The table below gives the band gap, ionisation energy, electron affinity and mean nearest-neighbour distance of 8 films that contain potassium, calculated with r2SCAN in the unnamed plane-wave code.

| crystal | crystal structure | film | band gap (eV) | ionisation energy (eV) | electron affinity (eV) | mean nearest-neighbour distance (Å) |
|---|---|---|---|---|---|---|
| KYF4(11-20) | – | 8 Å, K at the surface | 7.239 | 7.99 | 0.755 | 2.2517 |
| K2TiF6(10-10) | P-3m1 | 19.8 Å | 5.427 | 7.84 | 2.408 | 2.0667 |
| KClO3(11-20) | R3m | 14.3 Å | 5.707 | 6.64 | 0.932 | 1.7549 |
| KCSN(010) | Pbcm | 16.4 Å | 4.616 | 6.18 | 1.565 | 1.7197 |
| KCaCO3F(11-20) | P-6m2 | 10.3 Å | 4.708 | 6.00 | 1.289 | 1.7659 |
| KLaTiO4(100) | P4/nmm | 7.6 Å | 3.392 | 4.76 | 1.368 | 2.0936 |
| KYS2(11-20) | R-3m | 10.1 Å | 2.403 | 4.65 | 2.244 | 2.7880 |
| K2PtC2(11-20) | P-3m1 | 5.2 Å | 0.871 | 1.24 | 0.372 | 2.0052 |

In this table the electron affinity and the mean nearest-neighbour distance vary without any obvious connection to one another. The largest mean nearest-neighbour distance in the table belongs to KYS2(11-20) (2.7880 Å). The smallest mean nearest-neighbour distance belongs to KCSN(010) (1.7197 Å).